We computed the mean nearest-neighbour distance, surface energy and band gap of 10 films that contain aluminium at the PBEsol level in VASP, and the table gathers the values.

<table>
<tr><th>crystal</th><th>crystal structure</th><th>film</th><th>mean nearest-neighbour distance (Å)</th><th>surface energy (J/m²)</th><th>band gap (eV)</th></tr>
<tr><td>LaAlTe3(100)</td><td>I-4m2</td><td>6.6 Å</td><td>2.7475</td><td>0.545</td><td>0.00</td></tr>
<tr><td>TaAlSiC(11-20)</td><td>R3m</td><td>9.1 Å</td><td>2.1647</td><td>2.144</td><td>0.00</td></tr>
<tr><td>Al3Ni(11-20)</td><td>R-3m</td><td>5.6 Å</td><td>2.4692</td><td>1.408</td><td>0.00</td></tr>
<tr><td>AlNi(110)</td><td>CsCl type</td><td>12.2 Å</td><td>2.4466</td><td>1.804</td><td>0.00</td></tr>
<tr><td>Al2InAs2P(010)</td><td>Cm</td><td>6.1 Å</td><td>2.4173</td><td>0.805</td><td>0.39</td></tr>
<tr><td>Al2SbAs(11-20)</td><td>R3m</td><td>10.5 Å</td><td>2.5008</td><td>0.640</td><td>0.42</td></tr>
<tr><td>Al4InSb4P(100)</td><td>I-4</td><td>19.2 Å</td><td>2.5633</td><td>0.899</td><td>0.69</td></tr>
<tr><td>AlGa2AsP2(010)</td><td>Cm</td><td>7.8 Å</td><td>2.3504</td><td>0.842</td><td>1.09</td></tr>
<tr><td>AlSb(11-20)</td><td>wurtzite</td><td>8.7 Å</td><td>2.6465</td><td>0.567</td><td>1.22</td></tr>
<tr><td>AlGa2N3(11-20)</td><td>P3m1</td><td>9.5 Å</td><td>1.8757</td><td>2.098</td><td>1.88</td></tr>
</table>

Crystals with a larger mean nearest-neighbour distance tend to have a lower surface energy, though not necessarily without exceptions. The trend does not hold for Al3Ni(11-20) and Al2InAs2P(010). Although the mean nearest-neighbour distance of Al3Ni(11-20) is larger (2.4692 Å versus 2.4173 Å), its surface energy (1.408 J/m²) is higher than that of Al2InAs2P(010) (0.805 J/m²). At the top end of the mean nearest-neighbour distance values sits LaAlTe3(100) with 2.7475 Å. At the bottom end is AlGa2N3(11-20) with 1.8757 Å. Al3Ni(11-20) and Al2SbAs(11-20) have almost the same mean nearest-neighbour distance (2.4692 Å and 2.5008 Å) but a clearly different surface energy: 1.408 J/m² against 0.640 J/m².